We calculated the band gap and formation energy of 8 crystals of space group I4/mmm that contain lead with PBE in Quantum ESPRESSO, and the table summarizes the results. Keep in mind that the mean atomic mass is taken from the formula and is not an outcome of the calculations.

| crystal | mean atomic mass (u) | band gap (eV) | formation energy (eV/atom) |
|---|---|---|---|
| ZrHf2NbPb4O12 | 78 | 0.00 | -2.32 |
| ZnPb2F6 | 66 | 3.37 | -2.31 |
| Cd2PbO4 | 71 | 0.00 | -0.59 |
| Zn4PbSe5 | 86 | 0.00 | -0.35 |
| GaPb4 | 180 | 0.00 | 0.02 |
| Pb4As | 181 | 0.00 | 0.04 |
| Ti2CdPb | 104 | 0.00 | 0.05 |
| Pb4P | 172 | 0.00 | 0.10 |

The formation energy ranges from -2.32 eV/atom for ZrHf2NbPb4O12 to 0.10 eV/atom for Pb4P. The formation energy and the mean atomic mass tend to go together in this table: a higher formation energy usually comes with a higher mean atomic mass. Ti2CdPb and GaPb4 go against this trend. Ti2CdPb has the higher formation energy of the two (0.05 eV/atom against 0.02 eV/atom), yet its mean atomic mass (104 u) is lower than that of GaPb4 (180 u). Keep in mind that PBE usually gives band gaps smaller than the measured values.